# Table of surface energy and mean nearest-neighbour distance for films with (010) faces

The table below lists the surface energy and mean nearest-neighbour distance of 12 films with (010) faces, all calculated with PBEsol in GPAW.

| crystal | crystal structure | film | surface energy (J/m²) | mean nearest-neighbour distance (Å) |
|---|---|---|---|---|
| Cd2HgTe2S(010) | Imm2 | 6.7 Å | 0.3 | 2.6382 |
| Li4BrCl3(010) | C2/m | 9.1 Å | 0.4 | 2.4548 |
| Ga4SbAs3(010) | Cm | 10.2 Å | 0.5 | 2.4688 |
| Ta2S5(010) | Pmmn | 7.5 Å | 0.6 | 2.2717 |
| Rb2Pd3Se4(010) | Fddd | 5.5 Å | 0.7 | 2.6182 |
| Ca2In(010) | Pnma | 10.6 Å | 0.7 | 3.2790 |
| YAlGe(010) | Cmcm | 10.3 Å | 1.4 | 2.8068 |
| CuRuBC(010) | Amm2 | 7.0 Å | 2.0 | 1.8428 |
| TaNbP2(010) | Pc | 4.7 Å | 2.3 | 2.4834 |
| TiPtSi(010) | Pnma | 3.8 Å | 2.4 | 2.5009 |
| Zr3MoC4(010) | C2/m | 6.5 Å | 3.1 | 2.1091 |
| WMo2(010) | Cmmm | 13.3 Å | 3.3 | 2.6627 |

Of all the crystals here, Cd2HgTe2S(010) has the lowest surface energy, 0.3 J/m², and WMo2(010) the highest, 3.3 J/m². Surface energy and mean nearest-neighbour distance don't follow each other in any obvious way here.